# Crystals that contain antimony: minimum direct gap and volume per atom

The minimum direct gap and volume per atom in this table were calculated for 7 crystals that contain antimony with PBE+D3(BJ). The calculations were run in CP2K 2026.2. Unlike the other columns, the mean atomic mass comes from the formula alone and not from the calculations.

| crystal | structure | minimum direct gap (eV) | mean atomic mass (u) | volume per atom (Å³) |
|---|---|---|---|---|
| Sb2Te3 | Pnma | 0.6 | 125 | 32.522 |
| Al3InSb4 | Pmm2 | 1.0 | 85 | 30.688 |
| Al2InSbAs2 | Imm2 | 0.6 | 73 | 26.455 |
| Sb2As2Te3S3 | C2/m | 0.2 | 87 | 25.574 |
| Na3SbSe4 | I-43m | 0.7 | 63 | 25.367 |
| Al4Sb2AsP | Cm | 0.5 | 57 | 25.240 |
| Al4SbAs3 | R3m | 0.8 | 57 | 24.419 |

The volume per atom ranges from 24.419 Å³ for Al4SbAs3 to 32.522 Å³ for Sb2Te3. Crystals with a larger volume per atom mostly also have a higher mean atomic mass.

Al3InSb4 goes against this trend. Its volume per atom is larger than that of Sb2As2Te3S3, 30.688 Å³ against 25.574 Å³. Yet its mean atomic mass is lower, 85 u against 87 u. Among the 4 crystals that contain arsenic, the volume per atom averages 25.422 Å³, while the others average 29.526 Å³.